Results for crystals that contain arsenic: net spin moment per atom, Fermi velocity and degree of spin polarisation near the Fermi level

PBEsol calculations in GPAW 26.7.0 give the net spin moment per atom, Fermi velocity and degree of spin polarisation near the Fermi level shown below for 11 crystals that contain arsenic.

```
crystal      structure  net moment per atom (μB)  mean Fermi velocity (×10⁵ m/s)  degree of spin polarisation (%)
VMnPbAs           P3m1                       0.7                             1.8                            38.02
ScVAs2            R-3m                       0.4                             2.1                            72.32
Fe2AsBr          P-6m2                       1.0                             2.2                            45.01
VFeAs2           P-3m1                       0.3                             2.2                            31.67
VMnBiAs           P3m1                       1.0                             2.2                             4.10
MgCoAsCl          P3m1                       0.5                             2.7                            63.94
MnNiAsBr          P3m1                       0.7                             2.8                            51.56
MnCrAsP           P3m1                       0.9                             3.0                             6.23
CrAs         NiAs type                       1.1                             3.7                            22.17
MnAs         rock salt                       1.7                             6.2                            12.66
MnPtAs    half-Heusler                       1.3                             6.3                            90.63
```

- Values of Fermi velocity run from 1.8 ×10⁵ m/s (VMnPbAs) up to 6.3 ×10⁵ m/s (MnPtAs).
- A larger net spin moment per atom mostly goes with a higher Fermi velocity.
- This does not hold for VMnPbAs and VFeAs2. Although VMnPbAs has the larger net spin moment per atom (0.7 μB against 0.3 μB), its Fermi velocity of 1.8 ×10⁵ m/s is lower than the 2.2 ×10⁵ m/s of VFeAs2.
- In a further exception, the net spin moment per atom of Fe2AsBr is larger than that of MnNiAsBr, 1.0 μB against 0.7 μB, while its Fermi velocity is lower, 2.2 ×10⁵ m/s against 2.8 ×10⁵ m/s.
- For the 4 entries that contain vanadium, the mean Fermi velocity comes to 2.1 ×10⁵ m/s, compared with 3.8 ×10⁵ m/s for the rest.